# Crystals of space group R3 that contain nitrogen: calculated density and mean nearest-neighbour distance

We calculated the density and mean nearest-neighbour distance for 13 crystals of space group R3 that contain nitrogen and collected the results in the table below. The method was PBE, and the program was VASP 6.6.1.

| crystal | density (g/cm³) | mean nearest-neighbour distance (Å) |
|---|---|---|
| AlGa2N3 | 5.068 | 1.9295 |
| Zr6CN3 | 6.766 | 2.2753 |
| AlGa5N6 | 5.497 | 1.9400 |
| Al5InN6 | 4.044 | 1.9232 |
| AlB5N6 | 3.418 | 1.5977 |
| Al4GaInN6 | 4.482 | 1.9283 |
| Y2Sc3GaN6 | 4.433 | 2.0984 |
| ZrHfMo4N6 | 9.498 | 2.2071 |
| AlB2N3 | 3.343 | 1.6250 |
| Ga2InN3 | 6.241 | 1.9990 |
| Sc5AlN6 | 3.562 | 2.0568 |
| ScAl5N6 | 3.260 | 1.9168 |
| Al5GaN6 | 3.693 | 1.9059 |

The largest mean nearest-neighbour distance in the table belonged to Zr6CN3, with 2.2753 Å, and the smallest to AlB5N6, with 1.5977 Å. As a rule, a higher density went along with a larger mean nearest-neighbour distance in this table. The rule was a tendency, and it had exceptions. Not all crystals followed this. Compared with Sc5AlN6, Al4GaInN6 had a higher density, 4.482 g/cm³ against 3.562 g/cm³, and still a smaller mean nearest-neighbour distance, 1.9283 Å against 2.0568 Å.

A calculation of this kind could not tell us whether all of these crystals can be made. Several of them exist only on paper.